# Computed effective electron mass and band gap of crystals that contain bromine

Here are effective electron mass and band gap for 7 crystals that contain bromine. The calculations used PBE and were carried out in CP2K. Before these calculations, all structures had been relaxed with rev-vdW-DF2. The column of mean atomic mass comes from the chemical formula alone.

| crystal | structure | electron mass (mₑ) | band gap (eV) | mean atomic mass (u) |
|---|---|---|---|---|
| LuSBr | Pmmn | 0.60 | 2.75 | 95.6 |
| GeSnI2Br2 | R3m | 0.37 | 1.80 | 100.8 |
| GaSBr | Pmmn | 0.66 | 1.44 | 60.6 |
| Ga2PBr | P-6m2 | 0.77 | 0.92 | 62.6 |
| PdBrCl | Cc | 0.68 | 0.51 | 73.9 |
| Sn2AsBr | Pmn2_1 | 0.22 | 0.36 | 98.1 |
| PdBrCl | P2/c | 0.71 | 0.33 | 73.9 |

The mean atomic masses mostly run against the effective electron masses. A crystal with a larger effective electron mass usually has a lower mean atomic mass. PdBrCl (P2/c) and GaSBr are one exception to this. The effective electron mass of PdBrCl (P2/c) is larger (0.71 mₑ against 0.66 mₑ). Its mean atomic mass is higher (73.9 u against 60.6 u). The effective electron mass ranges from 0.22 mₑ for Sn2AsBr to 0.77 mₑ for Ga2PBr.